Computed effective electron mass, effective hole mass and band gap, crystals of space group Cm

Calculated values of effective electron mass, effective hole mass and band gap follow for 8 crystals of space group Cm. Method: PBE+D3(BJ). Program: VASP. Unlike the other columns, mean atomic mass follows from the formula alone.

| crystal | electron mass (mₑ) | hole mass (mₑ) | band gap (eV) | mean atomic mass (u) |
|---|---|---|---|---|
| GaIn5Se5S | 0.087 | 0.2 | 0.46 | 89.23 |
| Ga3TeSe2 | 0.097 | 0.2 | 0.56 | 82.45 |
| Sb4TeSe3S2 | 0.245 | 0.2 | 0.30 | 91.57 |
| Al4Te2SeS | 0.343 | 0.4 | 0.78 | 59.27 |
| NbPS4 | 0.238 | 0.7 | 0.51 | 42.02 |
| AsPBr4N2 | 2.943 | 1.9 | 2.06 | 56.69 |
| Be2I3Br | 0.905 | 2.1 | 4.08 | 79.77 |
| Be2IBr3 | 0.568 | 2.5 | 4.85 | 64.11 |

The tendency is for the effective electron mass to be larger in crystals whose effective hole mass is larger. Not every pair follows the tendency. Be2IBr3 has a larger effective hole mass than AsPBr4N2 (2.5 mₑ and 1.9 mₑ), but its effective electron mass is smaller (0.568 mₑ and 2.943 mₑ). Mean effective electron mass: 1.472 mₑ for the 3 crystals that contain bromine, 0.202 mₑ for the rest. As a rule, PBE+D3(BJ) underestimates band gaps relative to measurement. Calculations of this kind do not show whether all of these crystals can be made. Some exist only on paper.